**Films that contain oxygen: ionisation energy, electron affinity and surface energy**

The 10 films that contain oxygen in the table are listed with their ionisation energy, electron affinity and surface energy. These were obtained from calculations with HSE06 in the unnamed plane-wave code.

| crystal | crystal structure | film | ionisation energy (eV) | electron affinity (eV) | surface energy (J/m²) |
|---|---|---|---|---|---|
| MgNiO3(0001) | R-3 | 9.0 Å | 9.0 | 5.74 | 0.8 |
| HfO2(110) | Pca2_1 | 3.6 Å | 7.4 | 1.74 | 1.2 |
| Y2ZnNiO6(11-20) | R-3 | 8.1 Å | 7.3 | 5.37 | 1.2 |
| MgVO3(010) | Cmcm | 20.3 Å | 6.7 | 3.07 | 0.8 |
| Ca2SnO4(100) | Pbam | 8.6 Å | 6.5 | 3.60 | 1.7 |
| SrCoGe2O6(001) | C2/c | 10.5 Å | 6.2 | 2.49 | 0.9 |
| CaSnO3(10-11) | R-3 | 4.5 Å | 5.5 | 1.63 | 1.0 |
| Li2O(311) | antifluorite | 9.7 Å | 5.1 | 1.20 | 1.6 |
| Ba3Lu2O6(101) | I4/mmm | 4.2 Å | 4.8 | 1.26 | 0.6 |
| Sr2TiO4(100) | I4/mmm | 5.8 Å | 4.6 | 1.34 | 1.1 |

For these crystals, the surface energy gives no clear indication of the ionisation energy.